Calculated density of states near the Fermi level and formation energy of crystals that contain tin

The values below are calculated, not measured. They give the density of states near the Fermi level and formation energy of 7 crystals that contain tin, from rVV10 runs in VASP.

```
crystal	structure	DOS within 0.2 eV of the Fermi level (states/eV per atom)	formation energy (eV/atom)
Si3SnPbC3	P3m1	0.217	0.0194
GeSn4C3	P3m1	0.245	0.7549
WSnSe2S2	P3m1	0.281	-0.3012
Nb3GeSnC3	P3m1	0.492	0.1562
Ti3GeSnC3	P3m1	0.578	-0.0401
V3GeSnC3	P3m1	0.691	0.2104
VSnTe4	P2/m	0.793	-0.1554
```

GeSn4C3 has the highest formation energy in the table, 0.7549 eV/atom. WSnSe2S2 has the lowest, -0.3012 eV/atom. Knowing the density of states near the Fermi level of a crystal here does not tell us much about its formation energy. Split the table in two. The 4 crystals that contain germanium have a mean formation energy of 0.2703 eV/atom. The remaining ones average -0.1457 eV/atom.

Some of these crystals exist only on paper. Calculations like these do not show which ones can be made.